Crystals that contain indium: band gaps

Calculations with r2SCAN, run in GPAW, provide the band gaps of the 15 crystals that contain indium in the table below. Before these calculations, the crystal structures were relaxed with PBE. The formula alone fixes the mean atomic mass, so this column does not depend on the calculations.

```
crystal,structure,band gap (eV),mean atomic mass (u)
TaInO4,Cmmm,2.918,59.96
GaInAsN,R3m,0.000,68.37
YIn2N3,P-3m1,1.185,60.09
GaInP2,P-4m2,1.198,61.62
AlIn2BiP2,P3m1,0.000,87.92
In3AsPN,P3m1,0.000,77.39
InSe,I4/mcm,0.281,96.90
AlInTe2,R-3m,0.000,99.25
NaInS,P4/mmm,0.000,56.62
GaInBN3,P3m1,1.050,39.56
Al2GaInN4,P-42m,2.265,36.82
GaIn2P3,Cc,1.240,65.38
HfIn2GeO7,Cm,2.938,53.89
In2AsP,R-3m,0.000,83.88
Zn3AlGa2In3O12,Cm,1.785,42.81
```

Splitting the table, we find a mean band gap of 2.547 eV for the 3 crystals that contain oxygen and of 0.602 eV for all others. When we move to crystals whose band gap is larger, the mean atomic mass mostly becomes lower. The tendency does not hold for TaInO4 and GaInBN3. Although TaInO4 has a larger band gap (2.918 eV against 1.050 eV), its mean atomic mass is higher than that of GaInBN3 (59.96 u against 39.56 u).